## Films with (001) faces: calculated ionisation energy, surface energy and minimum direct gap

The table below lists the ionisation energy, surface energy and minimum direct gap of 18 films with (001) faces, calculated with PBE in VASP.

| crystal | crystal structure | film | ionisation energy (eV) | surface energy (J/m²) | minimum direct gap (eV) |
|---|---|---|---|---|---|
| YN(001) | rock salt | 17.2 Å | 3.2 | 0.990 | 0.189 |
| CoSbS(001) | P2_13 | 11.7 Å | 4.7 | 0.836 | 0.197 |
| SrCuO2(001) | Cmcm | 8.0 Å | 3.9 | 0.695 | 0.553 |
| CdSnO3(001) | Pnma | 8.3 Å | 6.6 | 1.014 | 0.663 |
| SnS2(001) | Fd-3m | 10.6 Å | 6.0 | 0.294 | 0.891 |
| Nb3N5(001) | Cmcm | 10.3 Å | 4.8 | 1.320 | 1.014 |
| MgGeO3(001) | C2/m | 5.7 Å | 6.6 | 0.961 | 1.649 |
| Mg4ZnO5(001) | Immm | 15.1 Å | 4.6 | 2.141 | 1.774 |
| HfSnO4(001) | P2_1/c | 10.8 Å | 6.7 | 1.315 | 2.239 |
| CaSe(001) | rock salt | 5.9 Å | 4.9 | 0.352 | 2.473 |
| TlI(001) | rock salt | 14.2 Å | 5.4 | 0.058 | 2.512 |
| CaO(001) | rock salt | 4.8 Å | 3.9 | 0.623 | 2.571 |
| BaO2(001) | I4/mmm | 6.9 Å | 4.4 | 0.220 | 2.596 |
| TiO2(001) | C2/m | 6.3 Å | 6.9 | 0.381 | 2.758 |
| Y2HfO5(001) | Cmcm | 10.9 Å | 4.4 | 1.238 | 3.196 |
| LaLuO3(001) | Pnma | 11.6 Å | 5.0 | 1.113 | 3.237 |
| ZrO2(001) | I4_1/amd | 10.8 Å | 5.9 | 1.088 | 3.260 |
| Na3HF2(001) | C2/m | 19.0 Å | 4.6 | 0.361 | 3.871 |

Within this set, knowing the minimum direct gap of a crystal says little about its ionisation energy. Of the crystals listed, Na3HF2(001) has the largest minimum direct gap (3.871 eV) and YN(001) the smallest (0.189 eV).